Computed band gap and effective electron mass for a set of crystals that contain selenium

The table below lists the band gap and effective electron mass of 7 crystals that contain selenium, as calculated with r2SCAN+rVV10 in VASP. Before these calculations, the crystal structures had been relaxed with a different method, PBE+D3(BJ). The mean atomic mass listed here is derived from the formula, not computed by the workflow. Whether every crystal listed here can actually be made is not something these calculations reveal, and some are known only as hypothetical structures.

```
crystal             band gap (eV)  mean atomic mass (u)  electron mass (mₑ)
Li2H2SeO (Pm)                2.40                    18               0.391
Sc2Se3 (R-3m)                1.31                    65               0.549
TaNbV2Se10 (Cm)              0.34                    83               1.552
Sb2SeSI2 (Pmn2_1)            1.69                   101               0.334
Sb2SeSI2 (Pmc2_1)            1.56                   101               0.334
WMoTe2Se2 (P3m1)             0.70                   115               0.464
BiSbSe2I2 (Pmc2_1)           1.65                   124               0.288
```

Looking at the effective electron mass column, TaNbV2Se10 stands at the top with 1.552 mₑ, whereas BiSbSe2I2, at 0.288 mₑ, has the smallest effective electron mass of the table. In general, a larger effective electron mass goes along with a smaller band gap in these crystals, with some exceptions.

The comparison between Li2H2SeO and BiSbSe2I2 departs from this pattern, since Li2H2SeO has the larger effective electron mass, 0.391 mₑ against 0.288 mₑ, while its band gap is larger, 2.40 eV against 1.65 eV. A mean effective electron mass of 0.319 mₑ is found for the 3 crystals that contain antimony, and one of 0.739 mₑ for the remaining crystals.